The table below lists the mean nearest-neighbour distance and density of states near the Fermi level of 13 crystals that contain carbon, calculated with PBE in Quantum ESPRESSO 7.5. Unlike the other columns, the mean atomic mass is determined by the formula alone and is not a result of the calculations.

```
crystal,structure,mean nearest-neighbour distance (Å),mean atomic mass (u),DOS within 0.2 eV of the Fermi level (states/eV per atom)
Sc3CoBC3,Cm,1.880,30,0.46
In2CO,P3m1,2.208,64,0.20
TaAlC2,R-3m,2.188,58,0.16
GeSn2C,Pmm2,2.260,81,0.43
Ti4CN3,Cmmm,2.125,31,0.38
Ti4TaC5,R-3m,2.175,43,0.23
Nb3VC2N2,P-6m2,2.086,48,0.50
HfNb4C2N3,R-3m,2.220,62,0.41
Zr2SnC,P6_3/mmc,2.513,78,0.40
TiNbSiC,R3m,2.290,45,0.61
LiBC5,Amm2,1.587,11,0.02
ZrHfC2,R-3m,2.335,73,0.15
TiC,P6_3mc,2.039,30,0.12
```

We find no systematic dependence of the density of states near the Fermi level on the mean nearest-neighbour distance among these crystals. The 3 crystals that contain niobium have a mean density of states near the Fermi level of 0.51 states/eV per atom, compared with 0.26 states/eV per atom for the remainder.